The table below lists the density and lattice parameter a of 6 crystals of space group I4/mmm that contain germanium, all calculated with optB88-vdW in CP2K 2026.2.

```
crystal   density (g/cm³)   a (Å)
CaGe2                4.02  4.3029
SrZn2Ge2             5.60  4.4766
SrCd2Ge2             6.01  4.5496
SrAg2Ge2             6.60  4.5497
LaPd2Ge2             8.15  4.4551
WGe2                11.50  3.3696
```

SrAg2Ge2 has the largest lattice parameter a in the table at 4.5497 Å, and WGe2 the smallest at 3.3696 Å. Sorting by density tells little about lattice parameter a. The two look unrelated in this set. For the 3 crystals that contain strontium, the lattice parameter a averages 4.5253 Å. The others average 4.0425 Å.